Point defects in crystals that contain tellurium compared by maximum shift of a host atom, defect formation energy and outward shift of the neighbours

Calculations with SevenNet-l3i5 in SevenNet gave the maximum shift of a host atom, defect formation energy and outward shift of the neighbours of the 9 point defects in crystals that contain tellurium in this table.

| crystal | crystal structure | defect | max. shift of a host atom (Å) | defect formation energy (eV) | mean outward shift of neighbours (Å) |
|---|---|---|---|---|---|
| RuTeSe | Pmn2_1 | Ru-on-Se antisite, cell of 24 atoms | 0.09 | 2.9 | -0.06 |
| LaTeCl | Pnma | Cl vacancy, cell of 23 atoms | 0.27 | 2.8 | -0.03 |
| Mg2Cd4TeS5 | P3m1 | Cd-on-Te antisite, cell of 48 atoms | 0.33 | 2.6 | 0.15 |
| Zn3Cd2Te2S3 | R3m | Zn vacancy (site 2 of 3), cell of 29 atoms | 0.31 | 2.5 | 0.18 |
| ReTeS | F-43m | S vacancy, cell of 23 atoms | 0.10 | 2.2 | -0.07 |
| GeTe | R3m | Te vacancy, cell of 31 atoms | 0.84 | 2.0 | -0.38 |
| Bi2Te2Se | – | Bi-on-Se antisite, sheet, cell of 35 atoms | 0.14 | 1.5 | 0.08 |
| Pb3Te2S | I4/mmm | Pb vacancy (next to 1 S and 5 Te), cell of 29 atoms | 0.36 | 0.9 | -0.07 |
| GaInTe2 | P2/m | In vacancy (site 2 of 2), cell of 23 atoms | 0.66 | 0.7 | 0.05 |

At 0.18 Å, the outward shift of the neighbours of the Zn vacancy in Zn3Cd2Te2S3 is the largest. At -0.38 Å, that of the Te vacancy in GeTe is the smallest. Here the outward shift of the neighbours does not follow the defect formation energy in any clear pattern. Defect energies here are for neutral defects, with atoms exchanged with the pure elements.